**Minimum direct gap, density and mean nearest-neighbour distance in a set of crystals that contain fluorine**

Calculations with PBE, run in ABINIT, provide the minimum direct gap, density and mean nearest-neighbour distance of the 9 crystals that contain fluorine listed below. Unlike the other columns, the mean atomic mass is determined by the formula alone and was not calculated.

| crystal | minimum direct gap (eV) | mean atomic mass (u) | density (g/cm³) | mean nearest-neighbour distance (Å) |
|---|---|---|---|---|
| RbF (CsCl type) | 5.92 | 52.2 | 4.21 | 2.991 |
| RbF (P6_3/mmc) | 4.87 | 52.2 | 3.04 | 2.775 |
| RbF (zinc blende) | 4.96 | 52.2 | 2.79 | 2.722 |
| CsHgF3 (cubic perovskite) | 2.40 | 78.1 | 6.36 | 2.530 |
| SbF3 (Fm-3m) | 3.44 | 44.7 | 6.43 | 2.466 |
| CdF2 (fluorite) | 3.44 | 50.1 | 6.07 | 2.373 |
| Cs2NaInF6 (Fm-3m) | 5.31 | 51.8 | 4.58 | 2.370 |
| CdHF (half-Heusler) | 2.31 | 44.1 | 5.67 | 2.327 |
| MgF2 (rutile) | 6.82 | 20.8 | 3.02 | 2.019 |

The mean nearest-neighbour distance is largest for RbF (CsCl type), with 2.991 Å, and smallest for MgF2, with 2.019 Å. As a rule, those crystals whose mean nearest-neighbour distance is larger also have a mean atomic mass that is higher. Not every crystal fits. RbF (CsCl type) has a larger mean nearest-neighbour distance than CsHgF3 (2.991 Å against 2.530 Å), but a lower mean atomic mass (52.2 u against 78.1 u).